# Young's modulus, elastic constant C33, lattice parameter a and band gap across a set of crystals of space group P3m1 that contain phosphorus

Using Quantum ESPRESSO at the LDA level, we computed the Young's modulus, elastic constant C33, lattice parameter a and band gap of 7 crystals of space group P3m1 that contain phosphorus. The table collects these results.

| crystal | Young's modulus (GPa) | C33 (GPa) | a (Å) | band gap (eV) |
|---|---|---|---|---|
| Al4AsP3 | 113.06 | 172.34 | 3.87 | 1.5 |
| Al3AsP2 | 115.35 | 163.79 | 3.89 | 1.2 |
| Ga2BP3 | 168.92 | 251.70 | 3.60 | 0.7 |
| B6Sb5P | 224.25 | 278.66 | 3.60 | 0.5 |
| AlB2SbP2 | 189.67 | 269.32 | 3.56 | 0.2 |
| AlGa2SbP2 | 104.80 | 151.43 | 3.98 | 0.0 |
| GaB2P3 | 213.85 | 325.20 | 3.37 | 0.0 |

The elastic constant C33 ranges from 151.43 GPa for AlGa2SbP2 to 325.20 GPa for GaB2P3. In most cases, the crystal with the higher elastic constant C33 has the smaller lattice parameter a. B6Sb5P and AlB2SbP2 go against this. The elastic constant C33 is higher for B6Sb5P (278.66 GPa) than for AlB2SbP2 (269.32 GPa), whereas the lattice parameter a of B6Sb5P, 3.60 Å, is larger than that of AlB2SbP2, 3.56 Å. The 4 crystals that contain boron have a mean elastic constant C33 of 281.22 GPa, the others one of 162.52 GPa.